Using PBEsol as implemented in VASP, the minimum optical phonon frequency and isotopically pure lattice thermal conductivity at 300 K were computed for 15 crystals of space group P-3m1. The table summarizes these values. The mean atomic mass is not a result of the calculations. It follows directly from the chemical formula.

| crystal | min. optical phonon at Γ (cm⁻¹) | lattice thermal conductivity at 300 K, single isotopes (W/(m K)) | mean atomic mass (u) |
|---|---|---|---|
| Lu2InN3 | 84.42 | 14.3 | 84.46 |
| MgPb2Se3 | 50.86 | 1.2 | 112.60 |
| BaCa2As2 | 75.63 | 2.7 | 73.47 |
| Sr2CaS3 | 92.56 | 7.5 | 51.92 |
| Ca2MgTe3 | 66.59 | 4.1 | 81.21 |
| MgAl2C2 | 220.66 | 18.5 | 20.46 |
| BaMg2Bi2 | 50.75 | 5.4 | 120.78 |
| BaCaLi2Bi2 | 61.38 | 2.2 | 101.54 |
| MgBe2N2 | 325.47 | 42.2 | 14.07 |
| BaZn2P2 | 72.48 | 6.5 | 66.01 |
| Mg2ZnS3 | 100.28 | 2.3 | 35.03 |
| CaCd2As2 | 63.82 | 2.5 | 82.95 |
| MgCd2O3 | 94.24 | 5.6 | 49.52 |
| CdPb2Te2S | 48.49 | 1.0 | 135.68 |
| AlGa2N3 | 139.59 | 11.8 | 34.74 |

The values of isotopically pure lattice thermal conductivity at 300 K span the interval between CdPb2Te2S, at 1.0 W/(m K), and MgBe2N2, at 42.2 W/(m K). Crystals with a higher isotopically pure lattice thermal conductivity at 300 K tend to have a higher minimum optical phonon frequency as well, although the relation is not strict. Not every pair follows this rule. With 6.5 W/(m K) against 2.3 W/(m K), BaZn2P2 has a higher isotopically pure lattice thermal conductivity at 300 K than Mg2ZnS3, but its minimum optical phonon frequency is lower: 72.48 cm⁻¹ compared with 100.28 cm⁻¹.